For 6 crystals of space group I4/mmm that contain tellurium I calculated the density of states near the Fermi level and formation energy with PBEsol, using Quantum ESPRESSO. The results are in the table.

| crystal | DOS within 0.2 eV of the Fermi level (states/eV per atom) | formation energy (eV/atom) |
|---|---|---|
| ZnSn4Te5 | 0.2 | -0.2352 |
| Hg5Te3S2 | 0.5 | -0.0305 |
| Hg5Te4Se | 0.5 | -0.0600 |
| Bi2TeO2 | 0.0 | -0.9320 |
| Ga5Te3S2 | 0.3 | -0.2745 |
| In5Te3S2 | 0.4 | -0.3207 |

The formation energy ranged from -0.9320 eV/atom for Bi2TeO2 up to -0.0305 eV/atom for Hg5Te3S2. Crystals with a higher formation energy mostly had a higher density of states near the Fermi level as well. ZnSn4Te5 and In5Te3S2 did not fit this. The formation energy of ZnSn4Te5 was higher (-0.2352 eV/atom against -0.3207 eV/atom), but its density of states near the Fermi level was lower, 0.2 states/eV per atom against 0.4 states/eV per atom.